# Crystals that contain hydrogen: band gaps

We calculated the band gaps of 19 crystals that contain hydrogen. The method was HSE06@PBE, and the runs were done in GPAW 26.7.0. One point on the geometry. The structures come from an earlier relaxation with PBE+D3(BJ). The mean atomic mass is given by the composition. The calculations do not produce it.

```
crystal,structure,mean atomic mass (u),band gap (eV)
Rb3HI2,P4/mmm,85,4.176
SrHI,P4/nmm,72,4.112
Rb5PH2,P4/mmm,58,0.998
SrHBr,P4/nmm,56,4.835
HfSb2H2O6,P-3m1,47,4.607
CdH2O2,P-3m1,29,3.262
AgPH2O2,C2/m,29,3.729
AgAsH4O4,P2/m,25,2.373
GaAgH4O4,P2/m,25,2.645
MgCdH4O4,C2/m,20,4.070
MgZnH4O4,C2/m,16,4.985
AlHO2,Pmmn,15,6.855
NaHO,P4/nmm,13,5.212
CaMgH4O4,C2/m,13,5.914
LiBH8O7,P-1,8,6.357
H2O,C222_1,6,6.878
H2O,Cmc2_1,6,7.311
H2O,I4_1/amd,6,7.161
LiH2N,I-4,6,4.979
```

Put the mean atomic mass next to the band gap. Where the mean atomic mass is higher, the band gap is mostly smaller. Rb3HI2 and AgAsH4O4 break the pattern. The mean atomic mass of Rb3HI2 is higher: 85 u against 25 u. But its band gap is larger: 4.176 eV against 2.373 eV. In the table, H2O (Cmc2_1) has the largest band gap. That value is 7.311 eV. At the other end sits Rb5PH2, with 0.998 eV.